Maximum shift of a host atom, outward shift of the neighbours and defect formation energy calculated for point defects in crystals that contain arsenic

The following table gives maximum shift of a host atom, outward shift of the neighbours and defect formation energy for 9 point defects in crystals that contain arsenic. The values were obtained with MACE-MPA-0+D3(BJ), as implemented in MACE.

```
crystal     crystal structure                                                      defect  max. shift of a host atom (Å)  mean outward shift of neighbours (Å)  defect formation energy (eV)
Ga4SbAs2P                Pmm2                  As vacancy (site 2 of 2), cell of 31 atoms                           0.69                                 -0.54                           2.4
Ga5Sb2As2P                R3m                  Ga vacancy (site 2 of 5), cell of 29 atoms                           2.14                                 -0.49                           1.8
GaInAs2                 P-4m2                  In vacancy (site 2 of 2), cell of 23 atoms                           0.47                                 -0.46                           2.4
Ga6AsP5                  P3m1                   P vacancy (site 3 of 5), cell of 35 atoms                           0.58                                 -0.41                           2.8
In3AsP2                  P3m1         In vacancy (next to 3 As and 1 P), cell of 23 atoms                           0.39                                 -0.34                           2.3
Al2AsP                  P-4m2                                 P vacancy, cell of 63 atoms                           0.33                                 -0.32                           3.6
Al5SbAs3P                  Cm   Al vacancy (next to 1 As, 2 P and 1 Sb), cell of 29 atoms                           0.83                                 -0.28                           2.7
GaIn4As2P3                R3m           P-on-As antisite (next to 4 In), cell of 30 atoms                           0.10                                 -0.08                          -0.1
Al2Ga3AsP4               Imm2  Al-on-P antisite (next to 3 Al and 1 Ga), cell of 30 atoms                           0.14                                  0.12                           3.0
```

In general, the outward shift of the neighbours is smaller where the maximum shift of a host atom is larger. The Al vacancy in Al5SbAs3P and the In vacancy in GaInAs2 run against this tendency. The maximum shift of a host atom is 0.83 Å for the Al vacancy in Al5SbAs3P and 0.47 Å for the In vacancy in GaInAs2, but the outward shift of the neighbours of the Al vacancy in Al5SbAs3P, -0.28 Å, is larger than that of the In vacancy in GaInAs2, -0.46 Å. Crystals that contain aluminium, 3 in this table, reach a mean outward shift of the neighbours of -0.16 Å. The remaining crystals have a mean of -0.39 Å. The Al-on-P antisite in Al2Ga3AsP4 shows the largest outward shift of the neighbours in the table, 0.12 Å, while the As vacancy in Ga4SbAs2P shows the smallest, -0.54 Å. All defects are treated as neutral. Their energies are given for atoms exchanged with the pure elements.